Volume per atom and formation energy of crystals of two elements

Below are 10 crystals of two elements. The volume per atom and formation energy shown for them are PBEsol results from VASP 6.6.1.

```
crystal             volume per atom (Å³)  formation energy (eV/atom)
PtGe (wurtzite)                    16.68                     -0.2125
ZnC6 (P6/mmm)                      15.16                      0.1865
Al4Ni15 (P4/mmm)                   11.13                     -0.2810
RhIr3 (Cu3Au type)                 13.92                     -0.0123
MnCo (WC type)                     10.01                     -0.0280
TiSb (NiAs type)                   21.34                     -0.5058
Fe4Co (I4/mmm)                     11.00                     -0.0106
CdP2 (P4_32_12)                    22.85                     -0.1125
TiGe2 (Fddd)                       15.60                     -0.5186
Pb5Sb (R32)                        29.37                      0.0156
```

Now compare the volume per atom with the formation energy. In this table there is no clear relation between them. ZnC6 has the highest formation energy here, 0.1865 eV/atom. TiGe2 has the lowest, -0.5186 eV/atom.